Crystals of two elements: density and elastic constant C13

Below are density and elastic constant C13 of 19 crystals of two elements. We calculated them with GPAW 26.7.0 at the LDA level.

| crystal | structure | density (g/cm³) | C13 (GPa) |
|---|---|---|---|
| SnSe2 | CdI2 type | 6.2 | 22 |
| NbW2 | I4/mmm | 16.1 | 185 |
| Li3As | P6_3/mmc | 2.6 | 3 |
| W2Mo | I4/mmm | 16.8 | 207 |
| SiSe2 | I-42d | 4.2 | 28 |
| BAs | wurtzite | 5.4 | 30 |
| NbIr | P4/mmm | 15.6 | 229 |
| InN | wurtzite | 7.2 | 97 |
| HfO2 | rutile | 9.6 | 169 |
| MoSi2 | P6_222 | 6.5 | 135 |
| Hg2Pd | P4/mmm | 13.4 | 97 |
| SiGe3 | P-4m2 | 4.7 | 53 |
| Si3Sn | R-3m | 3.7 | 40 |
| TaW2 | I4/mmm | 19.1 | 197 |
| WSe2 | P6_3/mmc | 9.7 | 13 |
| HfSe2 | CdI2 type | 8.0 | 8 |
| Sr2Hg | I4/mmm | 5.9 | 15 |
| HfN | NiAs type | 14.3 | 156 |
| GeTe | R3m | 6.6 | 29 |

The density tends to follow the elastic constant C13. Higher values of one mostly come with higher values of the other. An example against the trend: SiGe3 has an elastic constant C13 of 53 GPa, WSe2 one of 13 GPa. The density of SiGe3 is 4.7 g/cm³, which is lower than 9.7 g/cm³ for WSe2. Likewise, Si3Sn and HfSe2 do not follow the tendency. The elastic constant C13 is higher for Si3Sn (40 GPa) than for HfSe2 (8 GPa). The density of Si3Sn is nonetheless lower (3.7 g/cm³ vs. 8.0 g/cm³). Of all entries, NbIr has the highest elastic constant C13, 229 GPa. Li3As has the lowest one, 3 GPa.